Fermi velocity and density of states near the Fermi level of crystals with the rock-salt structure

I calculated the Fermi velocity and density of states near the Fermi level of 8 crystals with the rock-salt structure with LDA in FLEUR MaX-R8.1, and the results are in the table below. The crystal structures were relaxed beforehand with a different method, r2SCAN+D3(BJ). The mean atomic mass is given by the formula alone, so it is not a calculated result.

```
crystal  mean atomic mass (u)  mean Fermi velocity (×10⁵ m/s)  DOS within 0.2 eV of the Fermi level (states/eV per atom)
HgI                     163.7                           6.608                                                      0.620
HgF                     109.8                           5.750                                                      0.440
BiI                     167.9                          10.089                                                      0.847
MoN                      55.0                           6.233                                                      0.829
HgCl                    118.0                           5.999                                                      0.576
InS                      73.4                           7.964                                                      0.488
CuS                      47.8                           7.865                                                      0.507
GeC                      42.3                           6.974                                                      0.422
```

Knowing the density of states near the Fermi level of one of these crystals doesn't tell you much about its Fermi velocity.